The values below are calculated with MACE-MPA-0 in MACE and cover the longitudinal speed of sound, mean nearest-neighbour distance and transverse speed of sound of 12 crystals of space group Fm-3m.

```
crystal    longitudinal speed of sound (km/s)  mean nearest-neighbour distance (Å)  transverse speed of sound (km/s)
PaBa2SmO6                                 5.3                               2.3913                             2.893
SrNb2PbO6                                 6.0                               2.2216                             2.857
CaLaBi2O6                                 4.7                               2.3758                             2.239
Ba2LaNbO6                                 5.4                               2.2744                             2.445
Sr2SiGeO6                                 7.7                               2.0105                             4.687
K2TaRuO6                                  6.8                               2.1483                             3.781
Ba2YNbO6                                  6.2                               2.2491                             3.416
Ba2ZrTaO6                                 5.8                               2.2385                             3.222
FeAu7                                     3.0                               2.9196                             1.085
Sc6Ga2O                                   5.8                               2.3893                             3.365
BaCaRu2O6                                 6.3                               2.1671                             3.025
NaTiTa2O6                                 6.3                               2.1586                             3.020
```

The longitudinal speed of sound mostly decreases as the mean nearest-neighbour distance increases: a larger mean nearest-neighbour distance usually comes with a lower longitudinal speed of sound. The tendency does not hold for Sc6Ga2O and Ba2LaNbO6. With a mean nearest-neighbour distance of 2.3893 Å, Sc6Ga2O exceeds Ba2LaNbO6 (2.2744 Å) in this respect, but its longitudinal speed of sound of 5.8 km/s is higher than that of Ba2LaNbO6, which is 5.4 km/s. FeAu7 has the largest mean nearest-neighbour distance in the table (2.9196 Å), and Sr2SiGeO6 has the smallest mean nearest-neighbour distance (2.0105 Å).